Calculations with PBE+U in Quantum ESPRESSO 7.5 provide the band gaps of the 13 crystals of two elements compiled below. The calculations used structures previously relaxed with PBEsol. The mean atomic mass requires no calculation, since it is fixed by the chemical formula.

```
crystal    structure  band gap (eV)  mean atomic mass (u)
MgO        rock salt            4.8                 20.15
TiO2            C2/m            3.2                 26.62
TiO2        P4_2/mnm            2.2                 26.62
TiO2        I4_1/amd            2.6                 26.62
GeO2        I4_1/amd            2.4                 34.88
NiO             R-3m            2.7                 37.35
FeS2            Pnnm            1.3                 39.99
ZnO        rock salt            1.3                 40.69
ZnS      zinc blende            2.4                 48.72
SnO2        I4_1/amd            1.6                 50.24
CdO        rock salt            0.0                 64.20
FeSe2           Pnnm            0.8                 71.26
ZnSe     zinc blende            1.4                 72.18
```

A higher mean atomic mass generally goes with a smaller band gap in this set. The tendency does not hold for NiO relative to TiO2 (P4_2/mnm): with 37.35 u against 26.62 u, NiO has the higher mean atomic mass, but its band gap of 2.7 eV is larger than that of TiO2 (P4_2/mnm), 2.2 eV. Another exception is found in SnO2 relative to FeS2: the mean atomic mass is higher for SnO2 (50.24 u versus 39.99 u), whereas the band gap is larger for SnO2 (1.6 eV versus 1.3 eV). The smallest band gap in the table is that of CdO (0.0 eV), and the largest band gap is that of MgO (4.8 eV).